For each of 16 films that contain aluminium, the table shows the electron affinity, ionisation energy and minimum direct gap. These figures were computed with optB88-vdW, using SIESTA 5.4.2. The structures were relaxed with a different method, PBEsol, before these calculations.

```
crystal            crystal structure                    film  electron affinity (eV)  ionisation energy (eV)  minimum direct gap (eV)
Al2O3(0001)                        –  9 Å, Al at the surface                   1.934                    7.01                     5.09
AlInO3(11-20)                    R3c                  10.3 Å                   4.977                    6.86                     1.89
Al3GaO6(0001)                      –  9 Å, Ga at the surface                   2.642                    6.70                     4.06
YAlO3(11-20)                    R-3c                   5.3 Å                   2.360                    6.50                     4.15
AlGaO3(10-11)                    R-3                   4.0 Å                   3.850                    6.49                     2.72
AlBiO3(11-20)                    R3c                   8.0 Å                   3.809                    5.87                     2.19
ScAlMgO4(11-20)                  R3m                   8.1 Å                   1.942                    5.78                     3.84
AlGa3In2N6(10-10)               P31m                   9.9 Å                   4.259                    5.55                     1.29
AlGa2In2P5(010)                 Imm2                   7.9 Å                   4.190                    5.35                     1.50
Al2GaAs3(11-20)                 P3m1                   6.0 Å                   4.989                    5.34                     0.55
AlBN2(010)                        Cm                   5.3 Å                   3.214                    5.21                     2.01
AlIn2As3(100)                  I-4m2                   8.4 Å                   3.948                    5.09                     1.18
ScAl3N4(010)                      Cm                   4.8 Å                   2.870                    4.88                     2.06
Al2InB3N6(11-20)                   –  9 Å, In at the surface                   3.557                    4.35                     0.87
Sc3Al2N5(110)                 I4/mmm                   4.3 Å                   2.278                    3.59                     1.31
ScAl3O6(0001)                      –  9 Å, Sc at the surface                   0.670                    3.06                     2.52
```

Where the minimum direct gap is larger, the electron affinity is mostly smaller. Not every crystal fits. AlGaO3(10-11) has the larger minimum direct gap (2.72 eV, against 1.31 eV for Sc3Al2N5(110)) but the larger electron affinity (3.850 eV, against 2.278 eV).